**Volume per atom, formation energy and band gap of crystals that contain bismuth**

The table below gives the volume per atom, formation energy and band gap of 9 crystals that contain bismuth. All values come from revTPSS calculations carried out in VASP.

| crystal | structure | volume per atom (Å³) | formation energy (eV/atom) | band gap (eV) |
|---|---|---|---|---|
| LiBiO3 | R-3 | 12.63 | -1.238 | 1.28 |
| Na2NbBiO6 | Fm-3m | 13.59 | -1.669 | 0.80 |
| LiBiO3 | R-3c | 12.16 | -1.205 | 0.72 |
| KNaNbBiO6 | F-43m | 13.82 | -1.708 | 0.64 |
| NaMgBi | P4/nmm | 29.00 | -0.415 | 0.26 |
| Sr2Bi | I4/mmm | 39.31 | -0.811 | 0.00 |
| Lu4Bi3P | Pm-3m | 27.13 | -0.878 | 0.00 |
| Ca2Bi | I4/mmm | 32.98 | -0.811 | 0.00 |
| Au2Bi | cubic Laves | 20.96 | -0.075 | 0.00 |

The formation energy spans a range from -1.708 eV/atom for KNaNbBiO6 to -0.075 eV/atom for Au2Bi. On the whole, the formation energy falls as the band gap rises, although the trend admits exceptions. NaMgBi and Lu4Bi3P depart from the trend. With a band gap of 0.26 eV, NaMgBi exceeds Lu4Bi3P (0.00 eV), yet the formation energy of NaMgBi, -0.415 eV/atom, is higher than that of Lu4Bi3P, -0.878 eV/atom. The mean formation energy is -1.455 eV/atom among the 4 crystals that contain oxygen and -0.598 eV/atom among the others.